Tin-doped crystals: calculated maximum gap near the Fermi level, distance to the site's neighbours and change in volume per atom

The table below lists the maximum gap near the Fermi level, distance to the site's neighbours and change in volume per atom of 10 tin-doped crystals, all calculated with r2SCAN in the unnamed plane-wave code.

```
crystal	crystal structure	defect	max. gap near the Fermi level (eV)	mean distance to neighbours (Å)	change in volume (%)
V2O5	C2/c	Sn-doped, cell of 42 atoms	1.81	2.0069	2.309
Cu2SiS3	Cc	Sn-doped, cell of 36 atoms	0.99	2.4299	2.371
GaAlSb2	I-42d	Sn-doped, cell of 32 atoms	0.91	2.6456	0.083
Al4SbAsP2	Pm	Sn-doped, cell of 32 atoms	0.55	2.6030	1.522
ZrO2	P2_1/c	Sn-doped, cell of 24 atoms	3.97	2.1613	0.195
ZnS	zinc blende	Sn-doped, cell of 32 atoms	1.47	2.7182	3.638
GaAl3As4	Amm2	Sn-doped, cell of 64 atoms	1.32	2.6179	0.816
YAlO3	R32	Sn-doped, cell of 40 atoms	2.37	2.2227	2.385
Al3Ga2As5	R3m	Sn-doped, cell of 30 atoms	1.10	2.6537	2.462
In7As4P3	R3	Sn-doped, cell of 28 atoms	0.22	2.7452	1.643
```

We see no clear connection between the change in volume per atom and the distance to the site's neighbours among these crystals. At one end of the range sits Sn-doped ZnS, whose change in volume per atom is 3.638 %, and at the other end sits Sn-doped GaAlSb2, with 0.083 %.